## Crystals that contain platinum: volume per atom and Fermi velocity

The table below lists the volume per atom and Fermi velocity of 14 crystals that contain platinum, and every value in it was calculated with LDA in SIESTA 5.4.2.

| crystal | structure | volume per atom (Å³) | mean Fermi velocity (×10⁵ m/s) |
|---|---|---|---|
| Cd2Pt | antifluorite | 20.46 | 10.883 |
| Pt2TeS | R3m | 19.25 | 6.576 |
| PtW2 | fluorite | 17.87 | 4.739 |
| ScPt | CsCl type | 16.75 | 6.959 |
| InPt3 | Cu3Au type | 15.64 | 4.018 |
| AlCuPt | half-Heusler | 15.04 | 9.345 |
| NbPtRu2 | Heusler | 14.71 | 3.340 |
| Pt3Re | I4/mmm | 14.47 | 5.336 |
| AlPt3 | Cu3Au type | 14.30 | 3.949 |
| NbNiPt | Imm2 | 13.90 | 4.631 |
| CoPdPtW | Pmmm | 13.43 | 2.428 |
| MnFePdPt | Pmm2 | 13.19 | 2.847 |
| Cu3Pt | Cu3Au type | 11.90 | 5.433 |
| Fe2NiPt | Pmm2 | 11.81 | 2.855 |

Reading down the column, we find that the volume per atom is largest for Cd2Pt, at 20.46 Å³, and smallest for Fe2NiPt, at 11.81 Å³. There is a clear trend between the Fermi velocity and the volume per atom. On the whole, the crystals with a higher Fermi velocity also show a larger volume per atom. An exception can be found in Cu3Pt and NbPtRu2. With 5.433 ×10⁵ m/s, Cu3Pt has a higher Fermi velocity than NbPtRu2 with 3.340 ×10⁵ m/s, yet its volume per atom (11.90 Å³) is smaller than the volume per atom of NbPtRu2 (14.71 Å³).